Point defects in crystals that contain germanium compared by outward shift of the neighbours and maximum shift of a host atom

Below are the outward shift of the neighbours and maximum shift of a host atom of 10 point defects in crystals that contain germanium. They come from PBEsol calculations in GPAW.

| crystal | crystal structure | defect | mean outward shift of neighbours (Å) | max. shift of a host atom (Å) |
|---|---|---|---|---|
| NiRuGe4 | R-3m | Ni vacancy, cell of 23 atoms | 0.01 | 0.361 |
| Ge3SnTe4 | Cm | Te vacancy (site 1 of 3), cell of 23 atoms | -0.59 | 3.099 |
| Ge2TeS | Cm | Te vacancy (site 2 of 2), cell of 31 atoms | -0.71 | 3.298 |
| Li2Ag4GeSn | R-3m | Ge-on-Li antisite, cell of 32 atoms | 0.04 | 0.195 |
| Si3Ge | Pmm2 | Si vacancy (site 3 of 3), +1% biaxial strain in the (100) plane, cell of 31 atoms | -0.18 | 0.364 |
| SiGe5N8 | F-43m | N vacancy (next to 3 Ge and 1 Si), cell of 27 atoms | 0.02 | 0.070 |
| Si4Ge5Sn | Imm2 | Sn-on-Ge antisite (site 5 of 5), cell of 30 atoms | 0.13 | 0.142 |
| MgZnGe2O6 | R3 | Zn-on-Ge antisite (site 1 of 2), cell of 40 atoms | 0.09 | 0.138 |
| SiGe | P3m1 | Ge-on-Si antisite (site 3 of 4), cell of 32 atoms | 0.03 | 0.042 |
| Ge7Sn | P3m1 | Sn-on-Ge antisite (site 3 of 7), cell of 32 atoms | 0.11 | 0.139 |

The largest outward shift of the neighbours in the table belongs to the Sn-on-Ge antisite in Si4Ge5Sn (0.13 Å). The smallest outward shift of the neighbours belongs to the Te vacancy in Ge2TeS (-0.71 Å). A trend links the two properties. When the outward shift of the neighbours is larger, the maximum shift of a host atom is usually smaller. An exception is the Sn-on-Ge antisite in Si4Ge5Sn. Its outward shift of the neighbours of 0.13 Å is larger than the 0.03 Å of the Ge-on-Si antisite in SiGe. Its maximum shift of a host atom of 0.142 Å is larger than the 0.042 Å of the Ge-on-Si antisite in SiGe. Another exception involves the Ge-on-Li antisite in Li2Ag4GeSn and the N vacancy in SiGe5N8. The Ge-on-Li antisite in Li2Ag4GeSn has the larger outward shift of the neighbours, with 0.04 Å compared with 0.02 Å for the N vacancy in SiGe5N8. Even so, its maximum shift of a host atom of 0.195 Å is larger than the 0.070 Å of the N vacancy in SiGe5N8.